Below you will find 15 crystals of space group Immm, together with their density and volume per atom. These numbers were calculated using VASP and PBE. Only the mean atomic mass column was not calculated in this way: it is taken from the formula.

\begin{tabular}{lrrr}
\hline
crystal & density (g/cm³) & mean atomic mass (u) & volume per atom (Å³) \\
\hline
K2ZrO2 & 2.1 & 40.28 & 32.2 \\
SiC2 & 2.3 & 17.37 & 12.3 \\
ScInS3 & 2.4 & 51.19 & 35.9 \\
B & 2.7 & 10.81 & 6.7 \\
Li2TiO2 & 2.9 & 18.75 & 10.6 \\
MgCdSeS2 & 3.2 & 55.96 & 29.2 \\
GaInP2 & 3.8 & 61.62 & 26.7 \\
La3LuO2 & 4.9 & 103.95 & 35.0 \\
CdC2 & 5.5 & 45.48 & 13.8 \\
ScGa2N3 & 6.0 & 37.74 & 10.4 \\
La & 6.2 & 138.91 & 37.2 \\
SnTe & 6.2 & 123.16 & 32.9 \\
HfB & 10.6 & 94.65 & 14.8 \\
Tl & 10.8 & 204.38 & 31.4 \\
AgAu2 & 15.5 & 167.27 & 17.9 \\
\hline
\end{tabular}

In most cases, a crystal whose mean atomic mass is higher also has a larger volume per atom. Compared with ScInS3, AgAu2 has the higher mean atomic mass (167.27 u against 51.19 u), yet its volume per atom of 17.9 Å³ is smaller than the 35.9 Å³ of ScInS3. The volume per atom ranges from 6.7 Å³ for B up to 37.2 Å³ for La.